**Crystals that contain cadmium: volume per atom, density and band gap**

This section collects volume per atom, density and band gap for 13 crystals that contain cadmium. All values are my own PBEsol results from SIESTA.

```
crystal,structure,volume per atom (Å³),density (g/cm³),band gap (eV)
CdHg3S4,P-43m,25.49,6.9,0.0
In8CdAu,C222,25.37,8.0,0.0
ZnCdO2,R3m,13.93,6.3,0.0
LiCdAg2,Heusler,16.84,8.3,0.0
CdTe,NiAs type,26.98,7.4,0.0
Cd2TeS,P4/mmm,23.75,6.7,0.0
CdCo2Si,P4/mmm,12.30,8.7,0.0
MgCdGe2O4,P4mm,15.49,4.6,0.3
BaCdSbF,P4/nmm,24.96,6.5,0.3
MgCd2O3,Imm2,14.81,5.6,0.5
Cd2TeSe,P-4m2,31.32,5.7,0.5
Li4CdP2,R-3m,19.05,2.5,0.6
Cd2HgC3N6,C2/m,13.43,5.6,1.5
```

I see a general tendency for the density to decrease as the band gap increases. Cd2TeSe goes against this. Its band gap is larger than that of MgCdGe2O4 (0.5 eV against 0.3 eV), yet its density is higher (5.7 g/cm³ against 4.6 g/cm³). I find the largest value of density for CdCo2Si, 8.7 g/cm³, and the smallest for Li4CdP2, 2.5 g/cm³.